## Bulk modulus and shear modulus for a set of crystals of three elements: calculated values

The table below lists the bulk modulus and shear modulus of 10 crystals of three elements, calculated with SevenNet-l3i5+D3(BJ) in SevenNet.

\begin{tabular}{lrrr}
\hline
crystal & structure & bulk modulus (GPa) & shear modulus (GPa) \\
\hline
Mg4ZnO5 & Immm & 156 & 98.8 \\
HfTiBr8 & P2 & 12 & 5.6 \\
SiCO4 & C222\_1 & 49 & 58.5 \\
Mg3CdO4 & P-43m & 113 & 34.5 \\
Mg4HgO5 & Immm & 156 & 67.4 \\
Na5Cl4F & I4/mmm & 26 & 12.4 \\
ZnGeN2 & R3m & 169 & 72.6 \\
NbRhGe & half-Heusler & 181 & 33.3 \\
Ti2N2O & Cmc2\_1 & 67 & 18.8 \\
ZnHgS2 & P3m1 & 63 & 18.2 \\
\hline
\end{tabular}

The highest bulk modulus in the table belongs to NbRhGe (181 GPa), the lowest to HfTiBr8 (12 GPa). A higher bulk modulus mostly goes together with a higher shear modulus in this table. One departure from the trend concerns NbRhGe and Mg4ZnO5. With a bulk modulus of 181 GPa, NbRhGe lies above Mg4ZnO5 at 156 GPa, but its shear modulus, 33.3 GPa, is lower than that of Mg4ZnO5, 98.8 GPa.